Using CP2K 2026.2 and PBE, we calculated the work function, surface energy and mean nearest-neighbour distance for 10 films with (110) faces, and the table shows the results.

```
crystal       crystal structure    film  work function (eV)  surface energy (J/m²)  mean nearest-neighbour distance (Å)
HfN(110)              rock salt   6.4 Å               3.436                   2.81                                 2.18
TaNbC2(110)              P4/mmm   4.4 Å               3.464                   1.73                                 2.14
V2N(110)               I4_1/amd   7.0 Å               3.613                   2.71                                 1.92
NbC(110)            zinc blende   8.6 Å               3.967                   1.97                                 2.04
Hf2NiRu(110)            Heusler   6.8 Å               4.177                   1.81                                 2.70
TiSi(110)             rock salt   3.6 Å               4.603                   1.85                                 2.46
TiTaRu2(110)             P4/mmm   6.6 Å               4.676                   2.35                                 2.65
W(110)                      bcc  11.2 Å               4.754                   3.36                                 2.70
Ta(110)                     bcc  14.1 Å               4.926                   2.44                                 2.81
PdIr(110)                P4/mmm   5.8 Å               5.158                   2.17                                 2.69
```

PdIr(110) has the largest work function in the table, at 5.158 eV, and HfN(110) the smallest, at 3.436 eV. Crystals with a larger mean nearest-neighbour distance tend to have a larger work function as well, though not in every case. HfN(110) and V2N(110) go against this trend. HfN(110) has the larger mean nearest-neighbour distance (2.18 Å against 1.92 Å), yet its work function is smaller, at 3.436 eV against 3.613 eV. Take Hf2NiRu(110) and PdIr(110). Their mean nearest-neighbour distances are almost equal, at 2.70 Å and 2.69 Å, while their work functions, at 4.177 eV and 5.158 eV, are clearly different.